Table of volume per atom and formation energy for crystals that contain bismuth

The table lists the volume per atom and formation energy of 12 crystals that contain bismuth, calculated with PBE in the unnamed code.

```
crystal      structure  volume per atom (Å³)  formation energy (eV/atom)
SnBi2Te4         I-4m2                  36.1                      −0.141
Hg2BiBr           R-3m                  31.3                      −0.098
Eu2MnCrBi4        Imm2                  28.1                      −0.322
Cd2Bi         P6_3/mmc                  27.1                       0.109
SrMnBiAs        I4/mmm                  26.6                      −0.566
NaScBi2As2        Pmm2                  26.3                      −0.392
GaGeBiSe4        I-4m2                  25.5                      −0.197
Al2Ga3BiAs4        R3m                  25.4                      −0.280
RbBiO2            C2/c                  22.9                      −1.335
PdPtSnBi         P-6m2                  22.1                      −0.389
ScBiO3             R32                  14.3                      −2.263
KHf2BiO6         Fm-3m                  14.2                      −2.474
```

Most crystals with a larger volume per atom also show a higher formation energy. SrMnBiAs has a larger volume per atom than Al2Ga3BiAs4, 26.6 Å³ against 25.4 Å³. Its formation energy is nevertheless lower, −0.566 eV/atom against −0.280 eV/atom.

Averaged over the 3 crystals that contain oxygen, the formation energy is −2.024 eV/atom. The remaining crystals average −0.253 eV/atom. Among these crystals, the formation energy is highest for Cd2Bi (0.109 eV/atom) and lowest for KHf2BiO6 (−2.474 eV/atom).

PBE usually gives volumes slightly larger than measured ones. The calculated densities are therefore slightly too low. A calculated result does not prove that a crystal can be made. Some of the crystals in this set exist only on paper.